### Density and lattice parameter a of crystals of the CsCl type

This table covers density and lattice parameter a for 9 crystals of the CsCl type. The numbers come from calculations. They were run in the unnamed code with PBE+SOC. The mean atomic mass is known from the formula alone. The calculations do not produce it.

```
crystal  density (g/cm³)  mean atomic mass (u)  a (Å)
RuSi                8.43                  64.6  2.941
OsSi               13.97                 109.2  2.960
CuPd               10.30                  85.0  3.015
ZrOs               13.19                 140.7  3.285
CaIn                4.37                  77.4  3.889
TlBr                7.16                 142.1  4.039
SrCd                4.99                 100.0  4.052
RbBr                3.73                  82.7  4.193
CsBr                4.19                 106.4  4.386
```

The top value of the lattice parameter a belongs to CsBr: 4.386 Å. The bottom value belongs to RuSi: 2.941 Å. The lattice parameter a tends to go against the density. Crystals whose density is higher mostly have a lattice parameter a that is smaller. ZrOs and RuSi break this trend. ZrOs has the higher density of the two, 13.19 g/cm³ against 8.43 g/cm³. Yet its lattice parameter a is larger: 3.285 Å against 2.941 Å. The mean lattice parameter a is 4.206 Å for the 3 crystals that contain bromine. It is 3.357 Å for the remaining ones.